Computed substitution energy, change in volume per atom and distance to the site's neighbours for indium-doped crystals

Below are 12 indium-doped crystals with their substitution energy, change in volume per atom and distance to the site's neighbours. We computed them with SevenNet-l3i5, using SevenNet.

| crystal | crystal structure | defect | substitution energy (eV) | change in volume (%) | mean distance to neighbours (Å) |
|---|---|---|---|---|---|
| Cd2Hg2Te3Se | R3m | In-doped, cell of 32 atoms | -0.43 | 0.13 | 2.869 |
| Ga2HgS4 | I-4 | In-doped, cell of 35 atoms | -0.76 | 0.25 | 2.528 |
| Ti2CdPb | Pmmm | In-doped, cell of 32 atoms | -0.34 | 0.34 | 3.033 |
| MgHgTeSe | R3m | In-doped, cell of 28 atoms | -0.58 | 0.48 | 2.717 |
| MgZnO2 | P3m1 | In-doped, −1.5% biaxial strain in the (0001) plane, cell of 36 atoms | 3.33 | 1.25 | 2.088 |
| Zn3Hg3SeS5 | P3m1 | In-doped, cell of 36 atoms | 0.41 | 1.63 | 2.556 |
| ZnSiN2 | P3m1 | In-doped, cell of 36 atoms | 1.01 | 1.71 | 2.098 |
| AlRu | CsCl type | In-doped, cell of 32 atoms | 2.15 | 1.79 | 2.702 |
| SiC | zinc blende | In-doped, cell of 54 atoms | 3.45 | 2.07 | 2.152 |
| SiGe4SnN8 | I-4 | In-doped, cell of 28 atoms | 1.88 | 3.46 | 2.126 |
| Ge2SiN4 | I-42d | In-doped, cell of 28 atoms | 1.75 | 3.63 | 2.113 |
| Cd2GeSnO6 | R3 | In-doped, cell of 40 atoms | 1.26 | 4.08 | 2.156 |

In most cases, the crystal with the higher substitution energy also has the larger change in volume per atom. Not all crystals follow this. In-doped MgZnO2 has a higher substitution energy than In-doped Cd2GeSnO6, 3.33 eV against 1.26 eV. Its change in volume per atom, 1.25 %, is still smaller than the 4.08 % of In-doped Cd2GeSnO6. For the 4 crystals that contain mercury, the substitution energy averages -0.34 eV. The remaining crystals average 1.81 eV.